Calculated values of the density and mean nearest-neighbour distance are presented for 10 crystals of three elements. The calculations were carried out with UPET at the PET-OMAD-S level. The mean atomic mass listed in the table is obtained from the composition alone and not from the calculations.

| crystal | density (g/cm³) | mean atomic mass (u) | mean nearest-neighbour distance (Å) |
|---|---|---|---|
| Mg2AlB6 (P6/mmm) | 2.9 | 16 | 1.9751 |
| CuAgBr2 (P4/mmm) | 6.6 | 83 | 2.7522 |
| AlGaO3 (R3) | 5.3 | 29 | 1.8877 |
| Si2GeN4 (Imma) | 5.0 | 26 | 1.8268 |
| ZrHfSe4 (R-3m) | 7.7 | 98 | 2.6659 |
| Hf3W3Bi2 (R32) | 16.4 | 188 | 2.7444 |
| Ga4P3N (P-43m) | 4.6 | 48 | 2.1514 |
| ZrNiSi2 (Pmn2_1) | 6.1 | 52 | 2.4496 |
| LaFeGe3 (I4mm) | 7.5 | 83 | 2.4467 |
| LiAlC (half-Heusler) | 2.6 | 15 | 2.1204 |

In broad terms, the mean nearest-neighbour distance tends to be larger where the mean atomic mass is higher. AlGaO3 and LiAlC run counter to this tendency. The mean atomic mass of AlGaO3 (29 u) exceeds that of LiAlC (15 u), whereas the mean nearest-neighbour distance of AlGaO3 (1.8877 Å) is smaller than that of LiAlC (2.1204 Å). Of the crystals considered, CuAgBr2 has the largest mean nearest-neighbour distance, at 2.7522 Å, whereas Si2GeN4 has the smallest, at 1.8268 Å.